Calculated elastic constant C11 and mean nearest-neighbour distance of crystals that contain fluorine

Calculations with vdW-DF-cx in SIESTA give the elastic constant C11 and mean nearest-neighbour distance of the 6 crystals that contain fluorine shown in the table. The column for mean atomic mass reflects the formula alone, not the calculations.

```json
[
  {"crystal": "NaF (rock salt)", "C11 (GPa)": 90.5, "mean nearest-neighbour distance (Å)": 2.356, "mean atomic mass (u)": 21.0},
  {"crystal": "CaSiF6 (Fm-3m)", "C11 (GPa)": 171.5, "mean nearest-neighbour distance (Å)": 1.787, "mean atomic mass (u)": 22.8},
  {"crystal": "Rb2NaYF6 (Fm-3m)", "C11 (GPa)": 77.2, "mean nearest-neighbour distance (Å)": 2.377, "mean atomic mass (u)": 39.7},
  {"crystal": "Cs2NaYF6 (Fm-3m)", "C11 (GPa)": 60.7, "mean nearest-neighbour distance (Å)": 2.404, "mean atomic mass (u)": 49.2},
  {"crystal": "Cu2AsF (P-4m2)", "C11 (GPa)": 78.5, "mean nearest-neighbour distance (Å)": 2.210, "mean atomic mass (u)": 55.3},
  {"crystal": "Ba2CuO2F (R-3m)", "C11 (GPa)": 78.5, "mean nearest-neighbour distance (Å)": 2.241, "mean atomic mass (u)": 64.9}
]
```

A higher elastic constant C11 tends to go with a smaller mean nearest-neighbour distance. NaF departs from this: its elastic constant C11 is higher than that of Cu2AsF (90.5 GPa against 78.5 GPa), yet its mean nearest-neighbour distance is larger (2.356 Å against 2.210 Å). Cs2NaYF6 has the lowest elastic constant C11 (60.7 GPa), and CaSiF6 the highest (171.5 GPa). Averaged over the 3 crystals that contain sodium, the elastic constant C11 is 76.1 GPa, compared with 109.5 GPa for the rest.